### Results for crystals of three elements: density and band gap

Using the unnamed code at the PBE+D3(BJ) level, we obtain the density and band gap of 10 crystals of three elements, listed in the table. The column for the mean atomic mass follows from each formula and needs no calculation.

| crystal | structure | density (g/cm³) | band gap (eV) | mean atomic mass (u) |
|---|---|---|---|---|
| Sn8HSe8 | F-43m | 6.21 | 0.0 | 93.1 |
| Hg3Se2S | P2 | 9.69 | 0.0 | 132.0 |
| PCS4 | F-43m | 2.15 | 0.0 | 28.5 |
| Sn5Se6S4 | P1 | 5.42 | 0.8 | 79.7 |
| Ga8TeS7 | Pm | 4.16 | 1.0 | 56.9 |
| MgH2O2 | P-3m1 | 2.43 | 4.5 | 11.7 |
| HCCl3 | Pnma | 1.89 | 4.7 | 23.9 |
| BaBrF | PbFCl type | 5.18 | 4.8 | 78.7 |
| H4CO | P2_12_12_1 | 1.06 | 5.6 | 5.3 |
| H3C2N | P2_1/c | 1.11 | 6.7 | 6.8 |

The density and the mean atomic mass tend to move together: where the density is higher, the mean atomic mass is usually higher too. A case that does not fit is the comparison of MgH2O2 (density 2.43 g/cm³, mean atomic mass 11.7 u) with PCS4 (density 2.15 g/cm³, mean atomic mass 28.5 u), where the higher density is accompanied by a lower mean atomic mass. Here the heavier atoms of PCS4 do not make it denser than MgH2O2. They occupy 22.06 Å³ each against 7.97 Å³, and with density defined as mean atomic mass over volume per atom, this explains why PCS4 is less dense. Band gaps calculated with PBE+D3(BJ) are usually smaller than measured gaps.